The following table holds calculated ionisation energy, electron affinity and band gap for 9 sheets that contain oxygen. The calculations used HSE06@PBE and were run in GPAW. Relaxation of the crystal structures had been done with r2SCAN+rVV10 before the present calculations.

| crystal | form | ionisation energy (eV) | electron affinity (eV) | band gap (eV) |
|---|---|---|---|---|
| B2O3 | 2 layers | 8.697 | 1.577 | 7.119 |
| Hg2MoO4 | 2 layers | 7.347 | 4.281 | 3.066 |
| SnPHO3 | 2 layers | 6.615 | 2.006 | 4.610 |
| GeO | single layer | 6.346 | 3.015 | 3.331 |
| NbSn2BiO6 | single layer | 6.054 | 2.124 | 3.931 |
| MgH2O2 | 2 layers | 5.856 | 0.834 | 5.022 |
| CdH2O2 | 2 layers | 5.613 | 1.977 | 3.636 |
| HfSnO3 | 2 layers | 5.483 | 2.156 | 3.327 |
| SnPbO2 | 2 layers | 4.720 | 2.747 | 1.973 |

On the whole, a larger electron affinity goes with a smaller band gap. B2O3 and MgH2O2 depart from this pattern. The electron affinity is larger for B2O3 (1.577 eV) than for MgH2O2 (0.834 eV), yet the band gap of B2O3, at 7.119 eV, is larger than the 5.022 eV found for MgH2O2. No crystal here exceeds Hg2MoO4 in electron affinity, and none falls below MgH2O2.